Calculations with PBEsol in SIESTA 5.4.2 gave ionisation energy and electron affinity for 11 films with (001) faces, as tabulated below. Geometries come from an earlier relaxation with PBE.

\begin{tabular}{lrrrr}
\hline
crystal & crystal structure & film & ionisation energy (eV) & electron affinity (eV) \\
\hline
Ge(001) & diamond & 17.3 Å, H-capped & 4.453 & 4.074 \\
ScN(001) & rock salt & 6.8 Å & 3.408 & 3.293 \\
MgWO4(001) & P2/c & 7.5 Å & 6.706 & 4.000 \\
Li2CO3(001) & C2/c & 11.5 Å & 6.179 & 1.143 \\
SiGeO4(001) & P2\_1/c & 9.4 Å & 7.033 & 4.561 \\
SrLaI4(001) & C2/c & 6.2 Å & 2.977 & 2.512 \\
CoSe2(001) & Pa-3 & 5.8 Å & 4.943 & 4.701 \\
LuNbO4(001) & P2\_1 & 16.0 Å & 3.727 & 0.991 \\
V4GaS8(001) & F-43m & 4.9 Å & 5.147 & 5.056 \\
PdSbS(001) & P2\_13 & 12.5 Å & 4.818 & 4.794 \\
PbSeO3(001) & P2\_1/m & 19.2 Å & 5.702 & 2.785 \\
\hline
\end{tabular}

No clear link between ionisation energy and electron affinity appears in these data. Of all entries, SiGeO4(001) shows the highest ionisation energy and SrLaI4(001) the lowest: 7.033 eV against 2.977 eV. Averaged over the 5 crystals that contain oxygen, ionisation energy is 5.869 eV. Over the other crystals it is 4.291 eV.